For 12 films with (111) faces we calculated the mean nearest-neighbour distance and surface energy with PET-MAD-S 1.6, running UPET, and the results are summarised below.

| crystal | crystal structure | film | mean nearest-neighbour distance (Å) | surface energy (J/m²) |
|---|---|---|---|---|
| In(111) | bcc | 4.3 Å | 3.26 | 0.5 |
| ScIn3(111) | Cu3Au type | 5.1 Å | 3.03 | 0.8 |
| LiAl3(111) | Cu3Au type | 11.6 Å | 2.80 | 0.8 |
| CuAu3(111) | Cu3Au type | 6.9 Å | 2.78 | 1.0 |
| NiSi2(111) | fluorite | 12.4 Å | 2.31 | 1.3 |
| InPt3(111) | Cu3Au type | 9.2 Å | 2.79 | 1.4 |
| CoSi2(111) | fluorite | 15.3 Å | 2.29 | 1.5 |
| Ir(111) | fcc | 6.7 Å | 2.66 | 2.5 |
| Ir3Mo(111) | Cu3Au type | 4.4 Å | 2.55 | 2.5 |
| Nb(111) | bcc | 5.7 Å | 2.68 | 2.7 |
| Mo(111) | bcc | 4.5 Å | 2.45 | 3.3 |
| W(111) | Pm-3n | 4.0 Å | 2.53 | 3.8 |

The mean nearest-neighbour distance ranges from 2.29 Å for CoSi2(111) to 3.26 Å for In(111). On the whole, the surface energy is lower where the mean nearest-neighbour distance is larger. The tendency does not hold for Nb(111) against NiSi2(111): the mean nearest-neighbour distance is larger for Nb(111) (2.68 Å against 2.31 Å), whereas its surface energy is higher (2.7 J/m² against 1.3 J/m²). The tendency also fails for W(111) and CoSi2(111), where W(111) has the larger mean nearest-neighbour distance, at 2.53 Å against 2.29 Å, while its surface energy of 3.8 J/m² is higher than the 1.5 J/m² of CoSi2(111).